### Point defects in crystals that contain silver: change in volume per atom and density of states near the Fermi level

Below are the change in volume per atom and density of states near the Fermi level for 9 point defects in crystals that contain silver. All values were calculated with PBEsol using VASP.

\begin{tabular}{lrrrr}
\hline
crystal & crystal structure & defect & change in volume (\%) & DOS within 0.4 eV of the Fermi level (states/eV per atom) \\
\hline
TiAg & P4/nmm & 25\% In & 3.2 & 0.66 \\
Sc2AgGeN4 & P-6m2 & Mo-doped, cell of 32 atoms & 0.5 & 0.11 \\
CuAgSn & I4/mmm & 10\% Zn & -1.7 & 0.32 \\
Cu3Ag & C2/m & 3.7\% Pd & 0.8 & 0.30 \\
SrGaAg2 & R-3m & 25\% Ca & -2.2 & 0.47 \\
In4CuAg & I422 & Cd-doped, cell of 24 atoms & 1.4 & 0.37 \\
Cu3Ag3Sn2 & Pm & 16.7\% Cd & 2.3 & 0.25 \\
Ag2Pt3 & C2/m & 25\% Cd & 1.4 & 0.75 \\
YAgAu4 & F-43m & In-doped, cell of 24 atoms & 1.0 & 0.45 \\
\hline
\end{tabular}

Looking at the density of states near the Fermi level column, the highest value belongs to Ag2Pt3 with 25% Cd (0.75 states/eV per atom) and the lowest to Mo-doped Sc2AgGeN4 (0.11 states/eV per atom). In this table, no clear link between the change in volume per atom and the density of states near the Fermi level can be seen. For the 4 crystals that contain copper, the density of states near the Fermi level averages 0.31 states/eV per atom. The other crystals average 0.49 states/eV per atom.